### Notes on crystals that contain germanium: formation energy, volume per atom and density

The table lists 12 crystals that contain germanium with their formation energy, volume per atom and density. All values were calculated with PBEsol in VASP 6.6.1.

| crystal | structure | formation energy (eV/atom) | volume per atom (Å³) | density (g/cm³) |
|---|---|---|---|---|
| ZrVCo6Ge5 | P-6m2 | -0.37 | 12.623 | 8.7 |
| CoGe2 | Cmce | -0.24 | 14.009 | 8.1 |
| ZrHf2GeO8 | Cmmm | -3.08 | 11.695 | 7.7 |
| HfTiSi3Ge | Cm | -0.61 | 15.316 | 6.9 |
| Sr2SiGeO6 | Pmma | -2.63 | 10.399 | 5.9 |
| HfSi4Ge4C | R3m | 0.34 | 18.775 | 5.2 |
| CuGeP2 | I-42d | -0.05 | 18.386 | 4.5 |
| Si6GeSn5 | P31m | 0.14 | 25.854 | 4.5 |
| Si7Ge9 | Cm | 0.01 | 21.439 | 4.1 |
| Mg2SiGeN4 | Pc | -1.01 | 11.199 | 3.8 |
| Si4Ge | R-3m | 0.01 | 20.525 | 3.0 |
| Si4Ge | R3m | 0.01 | 20.527 | 3.0 |

A trend is visible. Crystals with a larger volume per atom mostly show a higher formation energy. Not every pair follows this. Si7Ge9 has a volume per atom of 21.439 Å³, and HfSi4Ge4C one of 18.775 Å³. The formation energy of Si7Ge9 is lower, however, at 0.01 eV/atom compared with 0.34 eV/atom. Of all entries, HfSi4Ge4C has the highest formation energy (0.34 eV/atom). At the other end stands ZrHf2GeO8, with -3.08 eV/atom.